Results for point defects in crystals that contain tungsten: defect formation energy and maximum shift of a host atom

Below are 7 point defects in crystals that contain tungsten with their defect formation energy and maximum shift of a host atom. All values were calculated with PET-OMat-S in UPET.

| crystal | crystal structure | defect | defect formation energy (eV) | max. shift of a host atom (Å) |
|---|---|---|---|---|
| WSe2 | – | Se-on-W antisite, sheet, cell of 36 atoms | 5.1 | 0.19 |
| TiW7 | P2/m | Ti-on-W antisite (site 2 of 4), cell of 32 atoms | 0.0 | 0.02 |
| WMoC | P3m1 | W interstitial, cell of 28 atoms | 7.1 | 2.13 |
| WMo | Cmme | W-on-Mo antisite, cell of 36 atoms | 0.0 | 0.00 |
| WSiC2 | P3m1 | Li interstitial, cell of 33 atoms | 0.7 | 0.17 |
| WMo2Si6 | C222 | W-on-Mo antisite, cell of 36 atoms | 0.6 | 0.01 |
| WP2 | C2/m | P interstitial, cell of 37 atoms | 4.7 | 0.90 |

Broadly, the larger the maximum shift of a host atom, the higher the defect formation energy, though the rule is not strict. The trend breaks down for the Ti-on-W antisite in TiW7 and the W-on-Mo antisite in WMo2Si6. Although the Ti-on-W antisite in TiW7 has the larger maximum shift of a host atom of the two (0.02 Å and 0.01 Å), its defect formation energy is lower than that of the W-on-Mo antisite in WMo2Si6 (0.0 eV and 0.6 eV).

The defect energies are for neutral defects, with atoms exchanged with the pure elements.